**Calculated density, volume per atom and band gap of crystals of space group Cm**

This table gives the density, volume per atom and band gap of 10 crystals of space group Cm as calculated with r2SCAN in VASP. Mean atomic masses were worked out from the formulas and do not depend on the method of calculation.

| crystal | density (g/cm³) | volume per atom (Å³) | mean atomic mass (u) | band gap (eV) |
|---|---|---|---|---|
| Ta3Te5Se | 9.08 | 25.588 | 139.98 | 0.00 |
| Ge2Bi2Te5 | 6.63 | 33.423 | 133.47 | 0.26 |
| AlGa2BSb4 | 5.28 | 26.126 | 83.03 | 0.17 |
| Al2In4AsPN4 | 5.43 | 17.200 | 56.26 | 0.00 |
| Si3Ge4C | 4.30 | 18.670 | 48.35 | 0.00 |
| Sc4AsN3 | 3.59 | 17.147 | 37.10 | 1.45 |
| Si5Ge | 2.68 | 22.029 | 35.51 | 0.60 |
| Mg2CuGeO4 | 5.03 | 10.264 | 31.10 | 0.00 |
| Si11C | 2.43 | 18.240 | 26.75 | 0.00 |
| Si7GeC6 | 3.35 | 12.094 | 24.38 | 0.00 |

In most pairs of crystals, the one with the larger volume per atom also has the higher mean atomic mass. The volume per atom of Si5Ge is larger than that of Al2In4AsPN4, 22.029 Å³ compared with 17.200 Å³, and still its mean atomic mass is lower: 35.51 u for Si5Ge, 56.26 u for Al2In4AsPN4.

Whether each of these crystals can actually be made is not something these calculations answer. Some of them exist only on paper.